# Young's modulus and product of resistivity and mean free path in a set of crystals that contain iridium

We list 8 crystals that contain iridium in the table below. Each row shows the Young's modulus and product of resistivity and mean free path of one crystal. These values were computed with PBEsol in the unnamed plane-wave code.

```
crystal   structure  Young's modulus (GPa)  resistivity × mean free path (×10⁻¹⁶ Ω m²)
IrRuSiGe       P4mm                    171                                      10.069
Cu2Ir     CdI2 type                    257                                       7.937
Ir3Si2        P-3m1                    297                                      12.928
Ta2IrW      Heusler                    305                                       9.161
CuIrW2         Pmm2                    321                                       9.676
CuIr3         P-6m2                    357                                       5.600
RhIrWMo        Pmmm                    470                                       7.753
IrRu5           R32                    534                                       5.233
```

Crystals with a larger product of resistivity and mean free path mostly have a lower Young's modulus. CuIrW2 and Cu2Ir form an exception. CuIrW2 has the larger product of resistivity and mean free path of the two, with 9.676 ×10⁻¹⁶ Ω m² against 7.937 ×10⁻¹⁶ Ω m². Its Young's modulus, however, is higher, with 321 GPa against 257 GPa. The highest Young's modulus belongs to IrRu5. The lowest Young's modulus belongs to IrRuSiGe.